# Ionisation energy, electron affinity and band gap of films with (001) faces that contain oxygen

This table covers 13 films with (001) faces that contain oxygen and gives ionisation energy, electron affinity and band gap for each. The values come from HSE06 calculations run in VASP 6.6.1. The structures were relaxed beforehand with r2SCAN.

```
crystal,crystal structure,film,ionisation energy (eV),electron affinity (eV),band gap (eV)
Y2HfO5(001),Cmcm,16.1 Å,5.39,1.180,4.211
ZrO2(001),P4_2/mnm,8.1 Å,6.18,1.576,4.600
ThGeO4(001),I4_1/a,14.3 Å,7.86,2.234,5.626
ZrTiO4(001),C2/m,21.7 Å,7.26,3.127,4.129
ScNbO4(001),P2/c,5.1 Å,7.84,3.511,4.329
Ta2CoO6(001),P4_2/mnm,18.0 Å,7.35,3.611,3.744
KTcO4(001),I4_1/a,12.6 Å,8.73,3.955,4.778
TiGeO4(001),P2_1/c,4.9 Å,8.16,4.080,4.080
CdO(001),rock salt,14.1 Å,5.71,4.756,0.952
TaVO5(001),P2_1/m,12.4 Å,6.85,4.966,1.888
GeO2(001),P4_12_12,9.0 Å,9.18,5.229,3.954
NaIO4(001),I4_1/a,11.7 Å,9.59,5.548,4.037
PbO2(001),rutile,5.1 Å,7.49,5.996,1.497
```

No crystal in the table exceeds PbO2(001) in electron affinity, at 5.996 eV. None falls below Y2HfO5(001), at 1.180 eV. Band gap and electron affinity run in opposite directions, as a rule. A larger band gap mostly comes with a smaller electron affinity. Exceptions exist. Take KTcO4(001): its band gap, 4.778 eV, is larger than that of Y2HfO5(001), 4.211 eV. Yet its electron affinity, 3.955 eV, is larger than that of Y2HfO5(001), 1.180 eV.